Calculated formation energy and mean nearest-neighbour distance for crystals that contain copper

Below are 15 crystals that contain copper. For each, the table gives formation energy and mean nearest-neighbour distance as calculated with SevenNet-l3i5 in SevenNet 0.13.0.

| crystal | structure | formation energy (eV/atom) | mean nearest-neighbour distance (Å) |
|---|---|---|---|
| CuAg2Mo2 | I4mm | 0.4591 | 2.69 |
| Cu3Ru5 | Im-3m | 0.3993 | 2.59 |
| Cu2NCl | P4_2 | 0.3120 | 1.90 |
| Cu4NF | P-43m | 0.0425 | 1.81 |
| Cu3Ag2Se4 | P-43m | 0.0117 | 2.53 |
| Cu5Pt | P-3m1 | -0.0231 | 2.56 |
| FeCuP | P-62m | -0.1029 | 2.32 |
| Cu5Au3O4 | C2 | -0.2662 | 1.89 |
| Ti3Al2Cu | P2/m | -0.3316 | 2.74 |
| RbTiCuN2 | P-4m2 | -0.4747 | 2.23 |
| CaCuP | P6_3/mmc | -0.8763 | 2.57 |
| CsCuO | I4/mmm | -0.9590 | 2.25 |
| CuGeO3 | R-3 | -1.1141 | 1.92 |
| Cu2F3 | R-3c | -1.3713 | 2.06 |
| Ce2CuO4 | I4/mmm | -2.6859 | 2.20 |

The formation energy of CuAg2Mo2 is 0.4591 eV/atom, the highest here. The formation energy of Ce2CuO4 is -2.6859 eV/atom, the lowest here. In this table, formation energy and mean nearest-neighbour distance show no clear relation. Split the table by whether the crystals contain oxygen. The 4 that do have a mean formation energy of -1.2563 eV/atom. The others average -0.1778 eV/atom.